### Comparing minimum optical phonon frequency, maximum zone-centre phonon frequency without LO shift and mean nearest-neighbour distance in crystals that contain indium

The table below collects the minimum optical phonon frequency, maximum zone-centre phonon frequency without LO shift and mean nearest-neighbour distance for 13 crystals that contain indium, computed with r2SCAN+D4 in the unnamed plane-wave code.

```
crystal             min. optical phonon at Γ (cm⁻¹)  max. phonon at Γ, no LO shift (cm⁻¹)  mean nearest-neighbour distance (Å)
MgGaInO4 (Imma)                                97.6                                   653                                2.015
In2CdO4 (spinel)                               85.3                                   609                                2.183
InB3As4 (P-43m)                                81.1                                   605                                2.199
Na2InAgO2 (I4mm)                               31.9                                   530                                2.120
LiMg2InS4 (I-42m)                             107.1                                   376                                2.439
Al3InAs4 (P-43m)                               74.9                                   372                                2.479
Mg2InAgS4 (I-42m)                              58.2                                   351                                2.460
AlIn3BiAs3 (Amm2)                              15.1                                   301                                2.618
InCuSe2 (I-42d)                                56.5                                   215                                2.462
InAgSe2 (I-42d)                                21.5                                   211                                2.611
In2Te5 (I4/m)                                  45.7                                   194                                2.858
NaInBr4 (P3m1)                                 36.8                                   183                                2.868
InAg3 (Cu3Au type)                             93.6                                   153                                2.947
```

If we look down the mean nearest-neighbour distance column, InAg3 has the largest mean nearest-neighbour distance, 2.947 Å, while MgGaInO4 has the smallest mean nearest-neighbour distance, 2.015 Å. On the whole, mean nearest-neighbour distance and maximum zone-centre phonon frequency without LO shift pull in opposite directions, in the sense that crystals whose mean nearest-neighbour distance is larger mostly have a lower maximum zone-centre phonon frequency without LO shift. Not every pair fits. With 2.183 Å, In2CdO4 has a larger mean nearest-neighbour distance than Na2InAgO2 (2.120 Å), and still its maximum zone-centre phonon frequency without LO shift of 609 cm⁻¹ is higher than that of Na2InAgO2, 530 cm⁻¹.